## Crystals that contain germanium: Debye temperature, longitudinal speed of sound and elastic constant C11

The table lists the Debye temperature, longitudinal speed of sound and elastic constant C11 of 17 crystals that contain germanium. All values were calculated with MACE-MPA-0 in MACE.

```
crystal	structure	elastic Debye temperature (K)	longitudinal speed of sound (km/s)	C11 (GPa)
Ge3Sn2Te4Se	R3m	157.3	2.744	63.8
SiGe6O8	F-43m	302.9	4.365	66.6
Ge3Pb2C	P3m1	150.0	2.807	66.8
Ge2TeSe	R3m	167.6	2.875	75.2
Ge4Te3Se	P4/mmm	255.2	3.945	92.7
GeSnS2	P4/mmm	278.5	4.662	99.0
Ge7C	P-43m	285.0	4.645	104.7
HfGeO4	F-43m	256.2	5.823	107.0
TaCoSi2Ge2	R3m	355.9	5.250	181.2
NiMoGe	I4mm	257.4	4.779	195.3
NiPdGe	P-62m	242.8	4.407	212.2
Hf2Ge3SnO9	P3m1	355.1	5.073	215.7
Mn2CoCuGe2	P-6m2	368.0	4.910	237.4
Ti6SiGe2	P-62m	511.1	6.969	265.2
TiCo6SiGe5	P6mm	483.3	6.316	303.6
Ni6Si2Ge	P-62m	462.1	6.124	314.7
CdGeO3	R-3c	499.4	6.267	321.8
```

In most cases, where the longitudinal speed of sound is higher, the Debye temperature is higher. Not all pairs follow the trend. HfGeO4 has a higher longitudinal speed of sound than SiGe6O8 (5.823 km/s vs. 4.365 km/s). Its Debye temperature is lower, though: 256.2 K vs. 302.9 K. The Debye temperature is highest for Ti6SiGe2 and lowest for Ge3Pb2C. The two values are 511.1 K and 150.0 K. Mean Debye temperature: 423.1 K for the 5 crystals that contain silicon, 272.7 K for the others.